# Results: band gaps for crystals that contain tin

This table holds the band gaps of 6 crystals that contain tin, calculated with MS2 in VASP. Before these calculations I had relaxed all crystal structures with r2SCAN. The mean atomic mass needs no calculation beyond the formula itself.

```json
[
  {"crystal": "Ba2TiSnO6 (P4/mmm)", "mean atomic mass (u)": 53.7, "band gap (eV)": 2.2},
  {"crystal": "Hf3SnO8 (I2_12_12_1)", "mean atomic mass (u)": 65.2, "band gap (eV)": 4.2},
  {"crystal": "SnSeS (Pc)", "mean atomic mass (u)": 76.6, "band gap (eV)": 1.9},
  {"crystal": "Sc2SnTe (I-42d)", "mean atomic mass (u)": 84.1, "band gap (eV)": 0.4},
  {"crystal": "LaNi2Sn2 (I4/mmm)", "mean atomic mass (u)": 98.7, "band gap (eV)": 0.0},
  {"crystal": "GeSnPb4 (P3m1)", "mean atomic mass (u)": 170.0, "band gap (eV)": 0.0}
]
```

On the whole, the band gap is smaller where the mean atomic mass is higher. One pair that does not fit is Hf3SnO8 (mean atomic mass 65.2 u, band gap 4.2 eV) and Ba2TiSnO6 (mean atomic mass 53.7 u, band gap 2.2 eV). The mean atomic mass of Hf3SnO8 is higher, and still its band gap is larger.